The values of gap between filled and empty levels and maximum atomic spin moment below were calculated, not measured. They cover 10 point defects in crystals that contain tellurium and were obtained with HSE06+D3(BJ) in VASP 6.6.1. The crystal structures were relaxed beforehand with PBEsol.

| crystal | crystal structure | defect | gap between filled and empty levels (eV) | max. spin moment of an atom (μB) |
|---|---|---|---|---|
| ZnCdTe2 | P-4m2 | Cd vacancy, cell of 31 atoms | 0.000 | 0.181 |
| InTe | – | In vacancy, sheet, cell of 35 atoms | 0.113 | 0.079 |
| MgCdTe2 | P3m1 | Sb-doped, +1.6% biaxial strain in the (0001) plane, cell of 36 atoms | 0.204 | 0.208 |
| Ga2In2TeSe3 | – | 8.33% As, sheet | 0.315 | 0.151 |
| LaMg2Te3F | P-6m2 | F vacancy, +1.6% biaxial strain in the (0001) plane, cell of 27 atoms | 0.429 | 0.110 |
| AlCuTe2 | P3m1 | 5.56% Cl | 0.456 | 0.059 |
| Mg4TeSe3 | P-43m | Sb-doped, cell of 32 atoms | 0.633 | 0.305 |
| MgZnTe2 | P-4m2 | 6.25% Sb | 0.660 | 0.276 |
| K4SnTe4 | P-43m | Sn vacancy, cell of 35 atoms | 0.714 | 0.439 |
| Ba2GeTe2Se2 | P2_1/m | Bi-doped, cell of 28 atoms | 0.786 | 0.462 |

Where the gap between filled and empty levels is larger, the maximum atomic spin moment is usually larger too. One exception involves AlCuTe2 with 5.56% Cl and the Cd vacancy in ZnCdTe2. Of the two, AlCuTe2 with 5.56% Cl has the larger gap between filled and empty levels, 0.456 eV to 0.000 eV. Its maximum atomic spin moment, at 0.059 μB, is smaller than the 0.181 μB of the Cd vacancy in ZnCdTe2. For the gap between filled and empty levels, the Cd vacancy in ZnCdTe2 marks the low end of the table and Bi-doped Ba2GeTe2Se2 the high end.